The maximum zone-centre phonon frequency without LO shift, density and volume per atom of 10 crystals that contain zinc were calculated with Stillinger-Weber, using LAMMPS, and are given in the table.

```json
[
  {"crystal": "ZnCd4Te5", "structure": "Cm", "max. phonon at Γ, no LO shift (cm⁻¹)": 255.78, "density (g/cm³)": 5.8, "volume per atom (Å³)": 32.78},
  {"crystal": "Zn3Hg2Te4Se", "structure": "Imm2", "max. phonon at Γ, no LO shift (cm⁻¹)": 294.98, "density (g/cm³)": 6.7, "volume per atom (Å³)": 29.25},
  {"crystal": "ZnCdTeSe", "structure": "R3m", "max. phonon at Γ, no LO shift (cm⁻¹)": 301.34, "density (g/cm³)": 5.7, "volume per atom (Å³)": 28.07},
  {"crystal": "ZnCd2HgSe4", "structure": "P-4m2", "max. phonon at Γ, no LO shift (cm⁻¹)": 306.54, "density (g/cm³)": 6.3, "volume per atom (Å³)": 26.47},
  {"crystal": "Zn4Te3Se", "structure": "Pmm2", "max. phonon at Γ, no LO shift (cm⁻¹)": 308.27, "density (g/cm³)": 5.6, "volume per atom (Å³)": 26.93},
  {"crystal": "Zn3Te2Se", "structure": "Cmc2_1", "max. phonon at Γ, no LO shift (cm⁻¹)": 312.50, "density (g/cm³)": 5.5, "volume per atom (Å³)": 26.47},
  {"crystal": "Zn2TeSe", "structure": "Pm", "max. phonon at Γ, no LO shift (cm⁻¹)": 318.79, "density (g/cm³)": 5.5, "volume per atom (Å³)": 25.60},
  {"crystal": "ZnHgS2", "structure": "Cm", "max. phonon at Γ, no LO shift (cm⁻¹)": 445.86, "density (g/cm³)": 6.1, "volume per atom (Å³)": 22.34},
  {"crystal": "Zn4HgS5", "structure": "R3m", "max. phonon at Γ, no LO shift (cm⁻¹)": 463.11, "density (g/cm³)": 5.0, "volume per atom (Å³)": 20.80},
  {"crystal": "ZnS", "structure": "wurtzite", "max. phonon at Γ, no LO shift (cm⁻¹)": 473.80, "density (g/cm³)": 4.1, "volume per atom (Å³)": 19.75}
]
```

A higher density generally goes with a lower maximum zone-centre phonon frequency without LO shift here, though not in every case. ZnHgS2 and Zn4Te3Se go against this: ZnHgS2 has the higher density (6.1 g/cm³ against 5.6 g/cm³) but the higher maximum zone-centre phonon frequency without LO shift (445.86 cm⁻¹ against 308.27 cm⁻¹).

ZnCd2HgSe4 and ZnCd4Te5 give another counterexample. The density of ZnCd2HgSe4, 6.3 g/cm³, is higher than the 5.8 g/cm³ of ZnCd4Te5, while the maximum zone-centre phonon frequency without LO shift of ZnCd2HgSe4, 306.54 cm⁻¹, is higher than the 255.78 cm⁻¹ of ZnCd4Te5. The density of Zn3Hg2Te4Se, 6.7 g/cm³, is the highest in the table. That of ZnS, 4.1 g/cm³, is the lowest. Density averages 5.1 g/cm³ over the 3 crystals that contain sulfur and 5.9 g/cm³ over the remaining ones.

These calculations do not show whether all of these crystals can be made. Some exist only on paper.